# Crystals of space group C2/m: density, minimum direct gap, formation energy and effective hole mass

What follows is a table of 7 crystals of space group C2/m. The density, minimum direct gap, formation energy and effective hole mass in it were calculated at the LDA level with VASP. Whether every one of these crystals can be made is a separate question that these calculations do not answer. Some exist only on paper.

\begin{tabular}{lrrrr}
\hline
crystal & density (g/cm³) & minimum direct gap (eV) & formation energy (eV/atom) & hole mass (mₑ) \\
\hline
YScInN3 & 6.455 & 0.944 & -1.43 & 0.39 \\
Y6InBN8 & 5.611 & 0.922 & -1.60 & 0.51 \\
Y2Sc2InN5 & 6.041 & 1.163 & -1.73 & 0.54 \\
Si3SnO8 & 5.281 & 3.593 & -2.79 & 1.29 \\
Li5AgCl6 & 3.037 & 3.555 & -1.76 & 1.60 \\
VCd2AsO7 & 5.187 & 2.856 & -1.88 & 1.93 \\
Lu2AlGaO6 & 8.576 & 4.011 & -3.40 & 2.12 \\
\hline
\end{tabular}

Sorting by effective hole mass doesn't put the density values in any recognisable order for this table. The density ranges from 3.037 g/cm³ for Li5AgCl6 up to 8.576 g/cm³ for Lu2AlGaO6.